Crystals that contain iodine: Poisson's ratio and bulk modulus

Below are 17 crystals that contain iodine. For each, Poisson's ratio and bulk modulus were calculated with MACE-MPA-0, using MACE 0.3.16.

```
crystal      structure  Poisson's ratio  bulk modulus (GPa)
RbKSnI6             Pc           0.3826                8.36
Rb3KSn2I12          P1           0.3756                8.43
Cs6I4O            R-3c           0.2716                9.44
Rb3I2Br          P-3m1           0.2952               10.42
CsIBr2            R-3m           0.3476               11.10
K2TaI6           Fm-3m           0.2796               11.47
Na3LiI4          P-43m           0.4072               12.95
LiI          rock salt           0.2413               19.40
Li4IBr3          Pm-3m           0.2446               22.28
Cd2Bi2S4IBr         Cm           0.2564               23.57
BaSr3I4O2           Cm           0.3559               24.84
MgZnPI            Pmm2           0.3290               31.70
BaZrPI             R3m           0.2710               34.18
CaZrPI             R3m           0.2559               42.87
In4PIO4           C2/m           0.3518               65.62
Pt2IN            P-4m2           0.3844               71.00
Th2SbIO2          P4mm           0.2843              117.67
```

Na3LiI4 has the highest Poisson's ratio in the table, 0.4072. The lowest Poisson's ratio belongs to LiI, with 0.2413. Here the bulk modulus says little about the Poisson's ratio. No clear trend is seen.